Minimum optical phonon frequency, mean nearest-neighbour distance and Poisson's ratio of crystals of three elements

The 10 crystals of three elements in the table below were treated with PET-MAD-S 1.6 in UPET 0.3.1, and their calculated minimum optical phonon frequency, mean nearest-neighbour distance and Poisson's ratio are listed.

```
crystal	structure	min. optical phonon at Γ (cm⁻¹)	mean nearest-neighbour distance (Å)	Poisson's ratio
Ca4InBi	P4mm	59.94	3.244	0.26
WSiGe	Cmmm	142.82	2.625	0.18
BaSrF4	P4/nmm	67.49	2.579	0.30
MgHgS2	P-4m2	54.58	2.484	0.37
Zn5Se4S	I-4m2	55.52	2.422	0.29
Hf6CN5	P-3m1	66.66	2.263	0.24
Zr5TiN6	C2/m	135.27	2.244	0.24
RuMoN2	Pnnm	-157.19	2.141	0.31
HfVB2	Pmc2_1	141.61	2.077	0.15
GaB2P3	Imm2	159.90	2.035	0.19
```

In general, the minimum optical phonon frequency tends to be lower where the Poisson's ratio is higher. BaSrF4 and Ca4InBi depart from this pattern: with 0.30 against 0.26, BaSrF4 has the higher Poisson's ratio, yet its minimum optical phonon frequency of 67.49 cm⁻¹ is higher than the 59.94 cm⁻¹ found for Ca4InBi.

By convention, imaginary phonon frequencies are reported here as negative numbers, and their appearance signals that the structure is not stable in this form.